# Defect formation energy and gap between filled and empty levels computed for a set of oxygen vacancies in crystals that contain oxygen

The defect formation energy and gap between filled and empty levels given here for 14 oxygen vacancies in crystals that contain oxygen are results of PBE calculations run in the unnamed plane-wave code.

```
crystal,crystal structure,defect,defect formation energy (eV),gap between filled and empty levels (eV)
Al2O3,R-3c,"O vacancy, cell of 39 atoms",1.74,3.9
KBrO3,R3m,"O vacancy, cell of 44 atoms",0.78,2.5
CaGe2O5,P-1,"O vacancy (site 2 of 5), cell of 31 atoms",3.39,2.0
ZnO,zinc blende,"O vacancy, cell of 31 atoms",3.66,1.7
MgZn3O4,Pm-3m,"O vacancy (next to 6 Zn), cell of 31 atoms",3.85,1.4
MgGa2O4,Imma,"O vacancy (next to 3 Ga and 1 Mg), cell of 27 atoms",4.70,1.4
Ba2TiSnO6,Amm2,"O vacancy (next to 1 Sn and 1 Ti), cell of 29 atoms",3.85,1.2
PbO,–,"O vacancy, sheet, cell of 35 atoms",3.50,1.1
MgZn5O6,P3m1,"O vacancy (site 1 of 6), cell of 35 atoms",3.69,1.1
ZnCd3O4,P-43m,"O vacancy, cell of 31 atoms",2.31,1.1
ZrTiPb2O6,Pmm2,"O vacancy (next to 2 Zr), cell of 29 atoms",5.10,0.9
Zr3TiO8,I-42m,"O vacancy (4-fold site), cell of 23 atoms",5.49,0.7
Ca4BiPO,I4mm,"O vacancy, cell of 34 atoms",6.31,0.4
CaCrO4,I4_1/amd,"O vacancy, cell of 35 atoms",4.06,0.0
```

Among these crystals, the defect formation energy is highest for the O vacancy in Ca4BiPO (6.31 eV) and lowest for the O vacancy in KBrO3 (0.78 eV). Crystals with a higher defect formation energy tend to have a smaller gap between filled and empty levels. The O vacancy in MgZn3O4 has a higher defect formation energy than the O vacancy in PbO, 3.85 eV against 3.50 eV. Its gap between filled and empty levels is nevertheless larger, 1.4 eV against 1.1 eV. A similar exception appears for the O vacancy in MgGa2O4 relative to the O vacancy in MgZn5O6. Its defect formation energy is higher (4.70 eV against 3.69 eV), while its gap between filled and empty levels is larger (1.4 eV against 1.1 eV). For the 3 crystals that contain titanium, the mean defect formation energy is 4.81 eV, against 3.45 eV for the rest. Defect energies are computed for neutral defects. The atoms involved are exchanged with the pure elements.